The table below gathers 12 point defects in crystals that contain oxygen and gives their change in volume per atom, maximum atomic spin moment and distance to the site's neighbours, all calculated with PBE in VASP.

```
crystal,crystal structure,defect,change in volume (%),max. spin moment of an atom (μB),mean distance to neighbours (Å)
WMoO6,P4mm,16.7% N,1.20,0.400,1.811
TiSiO4,C2,"6.25% N, +0.5% biaxial strain in the (110) plane",0.84,0.528,1.798
NaV2O4,P2/m,"Li-doped, cell of 28 atoms",-1.39,1.455,2.386
ZnSnO3,R32,25% Ag,3.09,0.382,2.236
ScFeO3,R32,"Pt-doped, cell of 40 atoms",-0.24,4.001,2.052
Li2NbCo3O8,R-3m,"Mg-doped, cell of 28 atoms",2.09,0.216,2.073
Zn2Al3GaO8,R-3m,"Cu-doped, cell of 28 atoms",-0.05,0.619,1.991
LaScSi2O7,C2,7.14% N,1.37,0.531,1.717
WO3,ReO3 type,4.17% N,0.56,0.435,1.932
La2O3,P-3m1,"As-doped, cell of 30 atoms",9.30,0.309,3.083
AlGaIn2O6,P-6m2,"N-doped, cell of 30 atoms",0.61,0.550,1.957
Mg2ZnCdO4,P4mm,"Cu-doped, cell of 32 atoms",1.34,0.530,2.174
```

The largest maximum atomic spin moment in the table belongs to Pt-doped ScFeO3, at 4.001 μB, while Mg-doped Li2NbCo3O8 sits at the other end with 0.216 μB. In most cases, the crystals with the larger change in volume per atom turn out to be the ones with the smaller maximum atomic spin moment. Not every crystal follows suit. Although LaScSi2O7 with 7.14% N exceeds WO3 with 4.17% N in change in volume per atom, with 1.37 % against 0.56 %, its maximum atomic spin moment of 0.531 μB is larger than that of WO3 with 4.17% N, which is 0.435 μB.